### Summary of work function, net spin moment per atom and surface energy for films with (110) faces

Listed below are 11 films with (110) faces together with their work function, net spin moment per atom and surface energy. These values were obtained from PBEsol calculations in GPAW.

```
crystal,crystal structure,film,work function (eV),net moment per atom (μB),surface energy (J/m²)
Ni(110),fcc,14.7 Å,4.7,0.7,2.709
Co2Ag(110),I4/mmm,7.5 Å,4.7,1.1,1.897
Fe3Ni2(110),C2/m,11.2 Å,4.8,1.7,2.602
Mn2CoNi(110),P4/mmm,8.1 Å,4.8,2.0,2.431
NbVO4(110),I4_1md,9.4 Å,5.3,0.3,1.018
CoCu3(110),Pmmm,4.1 Å,4.9,0.4,1.782
MnFe2Ni3(110),Pmmm,6.1 Å,4.9,1.8,2.479
Co(110),fcc,7.4 Å,4.5,1.7,2.896
MgFeCuMo(110),P4mm,7.5 Å,4.0,0.6,1.674
NiPt(110),P4/mmm,7.6 Å,5.4,0.5,2.417
AlCo2Rh(110),Pmmm,6.3 Å,4.9,0.8,1.868
```

Of the crystals in the table, Mn2CoNi(110) has the largest net spin moment per atom, at 2.0 μB, and NbVO4(110) has the smallest, at 0.3 μB. A tendency is apparent: where the net spin moment per atom is larger, the surface energy is usually higher as well. One exception is Mn2CoNi(110), compared with Ni(110). Although the net spin moment per atom of Mn2CoNi(110) is larger (2.0 μB against 0.7 μB), its surface energy (2.431 J/m²) is lower than that of Ni(110) (2.709 J/m²).